## Point defects in crystals that contain indium and their computed change in volume per atom and distance to the site's neighbours

The table below lists 13 point defects in crystals that contain indium together with their change in volume per atom and distance to the site's neighbours, all of which were calculated with PBE in Quantum ESPRESSO 7.5.

```
crystal	crystal structure	defect	change in volume (%)	mean distance to neighbours (Å)
InMo3Se3	P6_3/m	Sb-doped, cell of 28 atoms	2.201	2.89
Al2GaInN4	Pm	12.5% C	2.023	2.02
ScInCu2O4	P-3m1	25% Mg	1.894	1.97
GaIn3N4	P-43m	Mg-doped, cell of 32 atoms	0.752	2.11
In6AsP5	P3m1	Ge-doped, cell of 36 atoms	0.710	2.63
InAs	zinc blende	25% Ge	0.664	2.66
YScInN3	P-3m1	5.56% C	0.592	2.38
Sc3In	P6_3/mmc	25% Pb	0.540	3.22
AlInCu	Amm2	8.33% Hg	0.075	3.08
GaInP2	P3m1	Ru-doped, cell of 36 atoms	-0.411	2.29
InBi	P4/nmm	6.25% Sn, +0.5% biaxial strain in the (001) plane	-0.729	3.21
In2BiSb	P4mm	25% Sn	-0.895	3.24
In	I4/mmm	12.5% Ga	-3.624	3.34
```

On the whole, the change in volume per atom and the distance to the site's neighbours move in opposite directions: where the change in volume per atom is larger, the distance to the site's neighbours is mostly smaller, with some exceptions. Sb-doped InMo3Se3 and Ru-doped GaInP2 run against this tendency. Sb-doped InMo3Se3 has the larger change in volume per atom (2.201 % against -0.411 %), while its distance to the site's neighbours of 2.89 Å is larger than the 2.29 Å of Ru-doped GaInP2. Sb-doped InMo3Se3 stands out with a change in volume per atom of 2.201 %, the largest in the table, while the change in volume per atom of In with 12.5% Ga, at -3.624 %, is the smallest.